Table of lattice parameter a and density: crystals of space group Pmm2 that contain germanium

For 8 crystals of space group Pmm2 that contain germanium we have calculated the lattice parameter a and density with MS2, and the runs were done in VASP. The results are tabulated below. Unlike the other columns, the mean atomic mass is not a computed quantity but follows from the formula.

| crystal | a (Å) | density (g/cm³) | mean atomic mass (u) |
|---|---|---|---|
| Ti2W2Si3Ge | 3.0389 | 8.8 | 77.5 |
| ZrTaSiGe | 3.7269 | 9.0 | 93.2 |
| SiGe7 | 3.9992 | 4.9 | 67.1 |
| Ni2SiGe | 3.1550 | 7.5 | 54.5 |
| Nb2W2Si3Ge | 2.9520 | 9.6 | 88.8 |
| Ta2W2Si3Ge | 3.0060 | 12.1 | 110.8 |
| NbWSiGe | 3.0367 | 9.9 | 94.4 |
| TiNbSiGe | 3.5745 | 6.4 | 60.4 |

Lattice parameter a runs from 2.9520 Å for Nb2W2Si3Ge up to 3.9992 Å for SiGe7. Taken across the table, the crystals with the larger lattice parameter a mostly show the lower density.

It does not hold for ZrTaSiGe against Ni2SiGe: lattice parameter a 3.7269 Å against 3.1550 Å, but density 9.0 g/cm³ against 7.5 g/cm³, so the density of ZrTaSiGe is higher. Nearly matching lattice parameter a values, 3.0389 Å for Ti2W2Si3Ge and 3.0060 Å for Ta2W2Si3Ge, sit alongside a clear difference in density, 8.8 g/cm³ against 12.1 g/cm³. Mean lattice parameter a: 3.0084 Å for the 4 crystals that contain tungsten, 3.6139 Å for all the others.